Listed below are 12 point defects in crystals that contain sulfur together with their maximum shift of a host atom, outward shift of the neighbours and defect formation energy. These quantities were computed with r2SCAN+D3(BJ), and the calculations were run in the unnamed code.

```
crystal,crystal structure,defect,max. shift of a host atom (Å),mean outward shift of neighbours (Å),defect formation energy (eV)
Zr2Hf3Se7S3,P3m1,"Zr vacancy (site 1 of 2), cell of 44 atoms",0.13,-0.13,8.36
Nb2W2Se3S5,P3m1,"S-on-Se antisite (site 2 of 3), cell of 48 atoms",0.08,-0.07,-0.60
MoSeS,P-6m2,"Mo vacancy (next to 6 Se), cell of 23 atoms",0.07,-0.07,5.56
GaIn3Se3S,P3m1,"S-on-Se antisite (site 3 of 3), cell of 32 atoms",0.03,-0.03,-0.23
WMo3Se6S2,Cm,"Mo vacancy (site 1 of 3), cell of 23 atoms",0.50,0.02,5.61
NbMoS4,P-6m2,"Mo vacancy, −1.2% biaxial strain in the (0001) plane, cell of 23 atoms",0.06,0.03,7.23
TaWMoS6,P3m1,"S-on-W antisite, cell of 36 atoms",0.16,0.06,6.47
Sn2SeS3,P-3m1,"S vacancy, cell of 35 atoms",0.58,0.06,2.23
NbW2MoS8,Pmm2,"S-on-W antisite (site 1 of 2), cell of 24 atoms",0.17,0.07,4.85
TaWSeS3,P3m1,"S-on-Ta antisite (next to 6 S), cell of 36 atoms",0.26,0.12,5.88
WMoSe2S2,Cm,"S-on-W antisite, cell of 36 atoms",0.40,0.17,6.33
Nb2SeS3,P3m1,"S vacancy (site 4 of 6), cell of 35 atoms",0.63,0.22,2.46
```

The table shows a tendency for the outward shift of the neighbours to increase along with the maximum shift of a host atom, such that crystals with a larger maximum shift of a host atom mostly have a larger outward shift of the neighbours. The Zr vacancy in Zr2Hf3Se7S3 and the S-on-Se antisite in GaIn3Se3S do not follow the tendency. The maximum shift of a host atom is 0.13 Å for the Zr vacancy in Zr2Hf3Se7S3 and 0.03 Å for the S-on-Se antisite in GaIn3Se3S, so larger for the Zr vacancy in Zr2Hf3Se7S3, while the outward shift of the neighbours of the Zr vacancy in Zr2Hf3Se7S3 (-0.13 Å) is smaller than that of the S-on-Se antisite in GaIn3Se3S (-0.03 Å). The values of the outward shift of the neighbours span the interval between -0.13 Å, found for the Zr vacancy in Zr2Hf3Se7S3, and 0.22 Å, found for the S vacancy in Nb2SeS3.

Only neutral defects are considered, and the energies assume that atoms are exchanged with the pure elements.